Calculated change in volume per atom and maximum gap near the Fermi level of point defects in crystals that contain chlorine

The table below lists the change in volume per atom and maximum gap near the Fermi level of 10 point defects in crystals that contain chlorine, as they were calculated with r2SCAN+D3(BJ) in VASP 6.6.1.

| crystal | crystal structure | defect | change in volume (%) | max. gap near the Fermi level (eV) |
|---|---|---|---|---|
| CuBiSCl2 | Cmcm | 16.7% Zr | −0.8 | 0.396 |
| BiSCl | Pnma | 25% Sb | 6.0 | 1.095 |
| AgBiSCl2 | Cmcm | Sn-doped, cell of 30 atoms | −0.9 | 1.361 |
| NbCl3O | P-42_1m | 12.5% N | 0.0 | 1.389 |
| ZrNCl | R-3m | Br-doped, cell of 24 atoms | 1.4 | 2.019 |
| Bi2BrClO2 | P4mm | Cd-doped, cell of 24 atoms | −1.1 | 2.921 |
| MgZnCl4 | P-4m2 | Au-doped, cell of 24 atoms | −0.2 | 2.993 |
| AlClO | Pmmn | P-doped, cell of 24 atoms | 5.7 | 3.246 |
| ZrCl4 | P2/c | Br-doped, cell of 30 atoms | 1.0 | 3.664 |
| BeCl2 | Ibam | Br-doped, cell of 30 atoms | 1.4 | 6.796 |

Between the maximum gap near the Fermi level and the change in volume per atom, no clear relation could be made out for these crystals. The change in volume per atom ranged from −1.1 % for Cd-doped Bi2BrClO2 to 6.0 % for BiSCl with 25% Sb.